### Maximum atomic spin moment, formation energy, density and mean nearest-neighbour distance for a set of crystals of space group Pmmm

Using VASP 6.6.1 with PBE, we calculated the maximum atomic spin moment, formation energy, density and mean nearest-neighbour distance of 18 crystals of space group Pmmm. Here are the numbers.

```
crystal	max. spin moment of an atom (μB)	formation energy (eV/atom)	density (g/cm³)	mean nearest-neighbour distance (Å)
MnCdO2	4.417	-1.1014	6.632	2.3155
MnCoPdPt	3.538	-0.1516	12.395	2.6848
MnFeCo2Ni2Pt2	3.357	-0.1543	12.125	2.5835
MnFe2Co2Ni7	3.199	-0.0718	8.602	2.4795
FeNiAuPt	3.196	-0.0332	14.796	2.6709
FePd2Pt3	3.096	-0.1093	15.769	2.7214
Fe3Mo3Ge2	2.334	0.0474	8.992	2.6175
CoCuAgPt	1.931	0.1552	12.352	2.6407
CoNiPdRu	1.828	0.2011	10.400	2.5864
CaCoSO	1.734	-1.2100	3.654	2.1934
Ti2NbVO8	1.334	-2.7536	4.666	1.9811
Ti2NbVSe8	1.204	-0.7852	5.299	2.5014
IrRu2MoO8	0.902	-1.1921	7.817	1.9689
Ni3Pd	0.731	0.0343	9.684	2.4949
TiCoCu2	0.618	-0.0217	7.762	2.4030
Ta2NbMoS8	0.517	-0.7691	5.580	2.4191
Al8CoNi7	0.511	-0.6528	5.906	2.4973
HfTi2TaO8	0.258	-3.0417	6.938	2.0137
```

Of all the crystals listed, CoNiPdRu has the highest formation energy at 0.2011 eV/atom, while HfTi2TaO8 has the lowest at -3.0417 eV/atom. The mean nearest-neighbour distance and the formation energy mostly move together here. A crystal with a larger mean nearest-neighbour distance usually also has a higher formation energy. For MnCoPdPt against Ni3Pd it works the other way: the larger mean nearest-neighbour distance belongs to MnCoPdPt (2.6848 Å against 2.4949 Å), but the formation energy of MnCoPdPt is lower (-0.1516 eV/atom against 0.0343 eV/atom). Ti2NbVO8 and IrRu2MoO8 have nearly the same mean nearest-neighbour distance (1.9811 Å and 1.9689 Å), but clearly different formation energies: -2.7536 eV/atom for Ti2NbVO8 and -1.1921 eV/atom for IrRu2MoO8.